Ruthenium-doped crystals compared by distance to the site's neighbours and change in volume per atom

The table lists the distance to the site's neighbours and change in volume per atom of 11 ruthenium-doped crystals, calculated with PBEsol in the unnamed code.

```
crystal   crystal structure                                                               defect  mean distance to neighbours (Å)  change in volume (%)
InN                wurtzite                                           Ru-doped, cell of 48 atoms                            1.944                 -0.48
IrO2               P4_2/mnm                                           Ru-doped, cell of 24 atoms                            1.966                 -0.29
ZnS                  P6_3mc                                           Ru-doped, cell of 48 atoms                            2.295                 -0.07
Co3NiSi8               Cmmm                                           Ru-doped, cell of 24 atoms                            2.395                  2.39
GaCuSe2               I-42d                                           Ru-doped, cell of 40 atoms                            2.422                  0.74
InSb            zinc blende                                           Ru-doped, cell of 32 atoms                            2.536                 -1.84
CdTe            zinc blende                                           Ru-doped, cell of 32 atoms                            2.569                 -1.58
Ir3W               P6_3/mmc                                           Ru-doped, cell of 24 atoms                            2.713                 -0.21
NiPt3            Cu3Au type                                           Ru-doped, cell of 32 atoms                            2.716                  0.58
Ag                      fcc                                           Ru-doped, cell of 27 atoms                            2.835                 -0.82
PaIr3                P4/mmm  Ru-doped, +2.4% biaxial strain in the (001) plane, cell of 32 atoms                            2.875                 -0.03
```

At the extremes of distance to the site's neighbours stand Ru-doped PaIr3 with 2.875 Å and Ru-doped InN with 1.944 Å. Here distance to the site's neighbours and change in volume per atom vary without a clear connection.